This table covers 9 crystals of space group P6_3/mmc that contain molybdenum. Its columns give the mean nearest-neighbour distance and density of states near the Fermi level. The numbers come from r2SCAN calculations run in the unnamed code. Note the mean atomic mass in the table. It depends only on the formula and is not a calculation result.

```
crystal,mean nearest-neighbour distance (Å),DOS within 0.2 eV of the Fermi level (states/eV per atom),mean atomic mass (u)
MoP,2.450,0.4,63.46
Zr2MoC,2.463,1.0,72.60
TaMoN2,2.193,0.2,76.23
NiMoP2,2.335,0.3,54.15
VMoN2,2.107,0.4,43.73
MoAs,2.548,0.5,85.44
MoN,2.156,0.4,54.98
TiMoN2,2.145,0.6,42.96
Rh3Mo,2.680,0.8,101.17
```

Which crystal has the largest mean nearest-neighbour distance? The answer is Rh3Mo, with 2.680 Å. The smallest mean nearest-neighbour distance is found for VMoN2, with 2.107 Å. A pattern appears when we sort by mean atomic mass. As the mean atomic mass becomes higher, the mean nearest-neighbour distance mostly becomes larger. Some crystals may break the pattern. Be careful with this trend. For TaMoN2, the mean atomic mass is 76.23 u and the mean nearest-neighbour distance is 2.193 Å. For MoP, the mean atomic mass is 63.46 u and the mean nearest-neighbour distance is 2.450 Å. Here the higher mean atomic mass comes with a mean nearest-neighbour distance that is smaller.